Table of volume per atom, density of states at the Fermi level and density: crystals of three elements

For 8 crystals of three elements, the volume per atom, density of states at the Fermi level and density below were computed with PBE using the unnamed code. Unlike the other columns, the mean atomic mass is fixed by the formula.

| crystal | structure | volume per atom (Å³) | DOS at the Fermi level (states/eV per atom) | mean atomic mass (u) | density (g/cm³) |
|---|---|---|---|---|---|
| YGa3N4 | Cmmm | 11.110 | 0.05 | 44.3 | 6.62 |
| Al2Ga3Co5 | R-3m | 11.804 | 0.56 | 55.8 | 7.85 |
| NiCuSi4 | R-3m | 14.289 | 0.31 | 39.1 | 4.54 |
| WSiC2 | P-4m2 | 11.940 | 0.72 | 59.0 | 8.20 |
| CuPdSi4 | R-3m | 15.739 | 0.29 | 47.1 | 4.96 |
| CoNiSi4 | R-3m | 13.002 | 0.20 | 38.3 | 4.90 |
| BaCu2As2 | I4/mmm | 20.988 | 0.49 | 82.9 | 6.56 |
| Mn5Al2Ga3 | C2/m | 13.324 | 0.49 | 53.8 | 6.70 |

The density of states at the Fermi level mostly rises with the mean atomic mass: a higher mean atomic mass tends to come with a higher density of states at the Fermi level. BaCu2As2 goes against this: its mean atomic mass is higher than that of Al2Ga3Co5 (82.9 u against 55.8 u), yet its density of states at the Fermi level is lower (0.49 states/eV per atom against 0.56 states/eV per atom). The density of states at the Fermi level is highest for WSiC2, at 0.72 states/eV per atom, and lowest for YGa3N4, at 0.05 states/eV per atom.